For 18 films that contain arsenic, the mean nearest-neighbour distance, density of states near the Fermi level and surface energy were calculated with PBEsol, using GPAW 26.7.0. The results are given in the following table.

| crystal | crystal structure | film | mean nearest-neighbour distance (Å) | DOS within 0.2 eV of the Fermi level (states/eV per atom) | surface energy (J/m²) |
|---|---|---|---|---|---|
| Co2AsI(11-20) | P-6m2 | 10.8 Å | 2.3860 | 1.04 | 0.60 |
| Ru2AsP(010) | Pmn2_1 | 16.9 Å | 2.3868 | 0.75 | 2.12 |
| RuAs(001) | Pnma | 6.3 Å | 2.4349 | 0.73 | 1.67 |
| SrCo2As2(101) | I4/mmm | 11.1 Å | 2.4284 | 0.72 | 1.09 |
| Ca2Y2As2C(11-20) | P-6m2 | 6.2 Å | 2.5532 | 0.65 | 0.92 |
| Ni2BiAs(11-20) | P-6m2 | 7.6 Å | 2.4145 | 0.64 | 0.94 |
| LaCo2As2(101) | I4/mmm | 11.2 Å | 2.4149 | 0.63 | 1.21 |
| WAs2(100) | C2/m | 4.0 Å | 2.5297 | 0.62 | 1.41 |
| CaCoAgAs2(100) | I-4m2 | 6.2 Å | 2.4957 | 0.60 | 0.81 |
| SrAg2As2(100) | P4/nmm | 6.6 Å | 2.7426 | 0.49 | 0.78 |
| SrNiCuAs2(100) | I-4m2 | 8.3 Å | 2.4861 | 0.44 | 0.96 |
| InAs(110) | rock salt | 8.0 Å | 2.7121 | 0.42 | 0.59 |
| PtAs2(001) | C2/m | 16.6 Å | 2.5064 | 0.41 | 0.84 |
| CaPd2As2(100) | I4/mmm | 6.4 Å | 2.5715 | 0.41 | 0.94 |
| YCuAsP(100) | P4/nmm | 7.6 Å | 2.4636 | 0.39 | 1.40 |
| Y2Al3As2(001) | C2/m | 14.0 Å | 2.7279 | 0.34 | 0.68 |
| BiAs(100) | C2/m | 7.2 Å | 2.7015 | 0.23 | 0.28 |
| YAs(001) | rock salt | 11.5 Å | 2.8338 | 0.10 | 0.78 |

A higher density of states near the Fermi level mostly goes together with a smaller mean nearest-neighbour distance in this table. Against the tendency, Ca2Y2As2C(11-20) shows a higher density of states near the Fermi level than YCuAsP(100) (0.65 states/eV per atom against 0.39 states/eV per atom) together with a larger mean nearest-neighbour distance (2.5532 Å against 2.4636 Å). SrAg2As2(100) and PtAs2(001) form a further pair that does not follow the tendency. For SrAg2As2(100) the density of states near the Fermi level is 0.49 states/eV per atom and for PtAs2(001) it is 0.41 states/eV per atom, so the density of states near the Fermi level of SrAg2As2(100) is higher. The mean nearest-neighbour distance of SrAg2As2(100), 2.7426 Å, is still larger than that of PtAs2(001), 2.5064 Å. The mean nearest-neighbour distance ranges from 2.3860 Å for Co2AsI(11-20) to 2.8338 Å for YAs(001).